**Calculated change in volume per atom, substitution energy, maximum gap near the Fermi level and distance to the site's neighbours of point defects in crystals that contain cadmium**

All values in the table were calculated with PBEsol using CP2K 2026.2. They cover the change in volume per atom, substitution energy, maximum gap near the Fermi level and distance to the site's neighbours of 6 point defects in crystals that contain cadmium.

| crystal | crystal structure | defect | change in volume (%) | substitution energy (eV) | max. gap near the Fermi level (eV) | mean distance to neighbours (Å) |
|---|---|---|---|---|---|---|
| CdHg4Te5 | I-4m2 | Bi-doped, cell of 30 atoms | 2.554 | 1.35 | 0.21 | 3.072 |
| Cd4Te3Se | P-43m | Bi-doped, cell of 32 atoms | 1.497 | 2.04 | 0.23 | 2.846 |
| ZnCdSeS | R3m | Al-doped, cell of 32 atoms | 1.501 | 0.38 | 0.27 | 2.362 |
| CdAg2SnSe2S2 | Fmm2 | Br-doped, cell of 32 atoms | 2.215 | 0.04 | 0.44 | 2.878 |
| CdS | zinc blende | Re-doped, cell of 32 atoms | −0.750 | 3.98 | 1.16 | 2.263 |
| Sc2CdS4 | spinel | Ca-doped, cell of 28 atoms | 1.678 | −2.58 | 1.21 | 2.629 |

A larger distance to the site's neighbours mostly goes with a larger change in volume per atom. Bi-doped Cd4Te3Se and Al-doped ZnCdSeS do not follow this: Bi-doped Cd4Te3Se has the larger distance to the site's neighbours (2.846 Å against 2.362 Å), but its change in volume per atom is smaller (1.497 % against 1.501 %). Bi-doped CdHg4Te5 marks the upper end of the distance to the site's neighbours range with 3.072 Å, and Re-doped CdS the lower end with 2.263 Å. Defect energies are for neutral defects, with atoms exchanged against the pure elements.